Here 11 point defects in crystals that contain gallium are set out with their maximum gap near the Fermi level, maximum atomic spin moment and substitution energy. None of these figures is measured: each was computed with r2SCAN in VASP.

| crystal | crystal structure | defect | max. gap near the Fermi level (eV) | max. spin moment of an atom (μB) | substitution energy (eV) |
|---|---|---|---|---|---|
| GaBO3 | R-3c | Zn-doped, cell of 40 atoms | 4.078 | 0.19 | 6.5 |
| Al2GaF9 | Cmmm | O-doped, cell of 24 atoms | 3.656 | 0.74 | 3.7 |
| Sc3GaO6 | R-3 | Pb-doped, cell of 40 atoms | 2.211 | 0.28 | 8.3 |
| GaN | wurtzite | Ca-doped, cell of 36 atoms | 2.100 | 0.15 | 2.0 |
| Ga2S3 | Cc | Hg-doped, cell of 40 atoms | 2.057 | 0.33 | 2.6 |
| AlGaTeS2 | Imm2 | I-doped, cell of 30 atoms | 1.659 | 0.16 | 1.1 |
| Ga3InSe4 | – | Zn-doped, sheet, cell of 32 atoms | 1.445 | 0.14 | 0.8 |
| Al6GaP7 | Cm | Ti-doped, cell of 42 atoms | 1.072 | 0.81 | 0.9 |
| GaP | wurtzite | Ti-doped, cell of 36 atoms | 0.824 | 0.76 | 0.5 |
| Ga2Ag2Te3S | C2 | P-doped, cell of 32 atoms | 0.713 | 0.21 | 1.0 |
| Ga2HgSe4 | I-4 | Sb-doped, cell of 35 atoms | 0.630 | 0.30 | 1.8 |

The substitution energy and the maximum gap near the Fermi level broadly rise together: the crystals with a higher substitution energy are, for the most part, those with a larger maximum gap near the Fermi level. This does not hold for every pair. Although the substitution energy of Sb-doped Ga2HgSe4 (1.8 eV) is higher than that of Zn-doped Ga3InSe4 (0.8 eV), the maximum gap near the Fermi level of Sb-doped Ga2HgSe4 is smaller: 0.630 eV against 1.445 eV. At one end of the range of substitution energies stands Pb-doped Sc3GaO6, with 8.3 eV. At the other end is Ti-doped GaP, with 0.5 eV.